## Calculated density of states near the Fermi level and mean nearest-neighbour distance of films with (100) faces

The table below lists 9 films with (100) faces with their density of states near the Fermi level and mean nearest-neighbour distance, all calculated with r2SCAN in the unnamed code.

| crystal | crystal structure | film | DOS within 0.2 eV of the Fermi level (states/eV per atom) | mean nearest-neighbour distance (Å) |
|---|---|---|---|---|
| Ta5W7Mo2(100) | – | 11 Å, Mo at the surface | 1.252 | 2.6819 |
| VAl3(100) | I4/mmm | 3.8 Å | 1.060 | 2.6204 |
| CaZnNiP2(100) | I-4m2 | 3.9 Å | 0.645 | 2.3633 |
| CoGe(100) | C2/m | 11.4 Å | 0.618 | 2.3438 |
| TiSi2(100) | Cmcm | 7.0 Å | 0.541 | 2.4562 |
| TiNiGe2(100) | Pmn2_1 | 3.9 Å | 0.466 | 2.4372 |
| In(100) | I4/mmm | 16.8 Å | 0.378 | 3.2492 |
| Ge4Sn3Pb(100) | – | 11 Å, Pb at the surface | 0.376 | 2.7048 |
| Pt2SiGe(100) | – | 8 Å, Ge at the surface | 0.248 | 2.4597 |

The density of states near the Fermi level does not follow the mean nearest-neighbour distance in any clear way across these crystals. Compare Ta5W7Mo2(100) and Ge4Sn3Pb(100): almost equal in mean nearest-neighbour distance (2.6819 Å vs. 2.7048 Å), yet the density of states near the Fermi level differs clearly (1.252 states/eV per atom vs. 0.376 states/eV per atom).